The following table gives calculated values for 10 films that contain gallium. The electron affinity, band gap and ionisation energy were computed with LDA, and all runs were performed with VASP 6.6.1. The geometries were not relaxed in the present calculations. They had been relaxed earlier with PBE.

| crystal | crystal structure | film | electron affinity (eV) | band gap (eV) | ionisation energy (eV) |
|---|---|---|---|---|---|
| Ga2O3(001) | C2/m | 11.4 Å | 6.24 | 0.91 | 7.14 |
| GaAlAs2(11-20) | R3m | 6.1 Å | 5.10 | 0.31 | 5.41 |
| Al3GaInAs5(11-20) | R3m | 6.2 Å | 5.07 | 0.35 | 5.42 |
| LiGaSe2(11-20) | R3m | 10.1 Å | 4.93 | 0.86 | 5.79 |
| AlGaAsN(11-20) | P3m1 | 7.2 Å | 4.82 | 0.42 | 5.24 |
| GaSb(110) | zinc blende | 8.8 Å | 4.31 | 0.44 | 4.75 |
| GaIn2SbAs2(11-20) | P3m1 | 8.8 Å | 4.31 | 0.69 | 5.00 |
| AlGaSbAs(11-20) | P3m1 | 4.2 Å | 4.04 | 1.56 | 5.60 |
| GaAlN2(11-20) | P3m1 | 9.5 Å | 3.95 | 2.17 | 6.12 |
| AlGaO3(0001) | R-3 | 4.5 Å | 3.64 | 2.63 | 6.28 |

In general, the larger the band gap, the higher the ionisation energy, with some exceptions. GaSb(110) and GaAlAs2(11-20) form an exception: the larger band gap belongs to GaSb(110) (0.44 eV, compared with 0.31 eV), whereas its ionisation energy (4.75 eV) is lower than that of GaAlAs2(11-20) (5.41 eV).

A distinction can be drawn between the 3 crystals that contain antimony, with a mean ionisation energy of 5.12 eV, and the rest, with 5.91 eV. At the upper end of the range, Ga2O3(001) reaches an ionisation energy of 7.14 eV. At the lower end stands GaSb(110), with 4.75 eV.